Below are 6 crystals of space group I-4m2 that contain bismuth with their formation energy, volume per atom, elastic constant C11 and maximum zone-centre phonon frequency without LO shift. All values were calculated with MACE-MPA-0 using MACE 0.3.16.

\begin{tabular}{lrrrr}
\hline
crystal & formation energy (eV/atom) & volume per atom (Å³) & C11 (GPa) & max. phonon at Γ, no LO shift (cm⁻¹) \\
\hline
In2CuBiSe2 & -0.26 & 29.7 & 67.02 & 180.6 \\
AlGa2Bi3 & 0.03 & 32.7 & 73.01 & 252.3 \\
GaIn2Bi2P & -0.03 & 32.7 & 63.70 & 257.6 \\
Al3Ga4BiAs6 & -0.31 & 24.8 & 103.99 & 334.8 \\
NbSi2BiO8 & -2.44 & 12.0 & 273.04 & 983.7 \\
TaSi2BiO8 & -2.53 & 11.9 & 315.63 & 995.9 \\
\hline
\end{tabular}

On the whole, a higher elastic constant C11 goes along with a smaller volume per atom in this table. AlGa2Bi3 doesn't follow this tendency: its elastic constant C11 is higher than that of In2CuBiSe2 (73.01 GPa against 67.02 GPa), yet its volume per atom is larger (32.7 Å³ against 29.7 Å³).